### Table of density and mean nearest-neighbour distance for crystals of space group Cm

For this report I calculated the density and mean nearest-neighbour distance of 9 crystals of space group Cm with PBEsol, using SIESTA, and the results are collected in the table. I added the mean atomic mass for comparison. It is taken from the formula and is not an output of the calculations.

```
crystal,density (g/cm³),mean atomic mass (u),mean nearest-neighbour distance (Å)
Si7Sn5,4.228,65.8,2.488
Al2Ga3As4P,4.367,59.4,2.429
SiGe2Sn,4.796,73.0,2.477
MgCd2HgS4,4.959,72.2,2.486
Ga2In2SbAs3,5.441,89.5,2.549
Ge7Sn3C2,5.674,74.0,2.299
ZnPbS2,5.974,84.2,2.420
TiNb5C5,7.298,52.0,2.125
Hf3Nb4C3N4,10.554,71.4,2.207
```

I found the highest density for Hf3Nb4C3N4, at 10.554 g/cm³, while the lowest belongs to Si7Sn5, at 4.228 g/cm³. As far as I can see, the density tends to be lower where the mean nearest-neighbour distance is larger, with some exceptions. An example that breaks the pattern is Ga2In2SbAs3 compared with Al2Ga3As4P. Its mean nearest-neighbour distance (2.549 Å) is larger than that of Al2Ga3As4P (2.429 Å), and still its density (5.441 g/cm³) is higher than the 4.367 g/cm³ of Al2Ga3As4P. These results do not show that each crystal can be made. Some of them exist only on paper.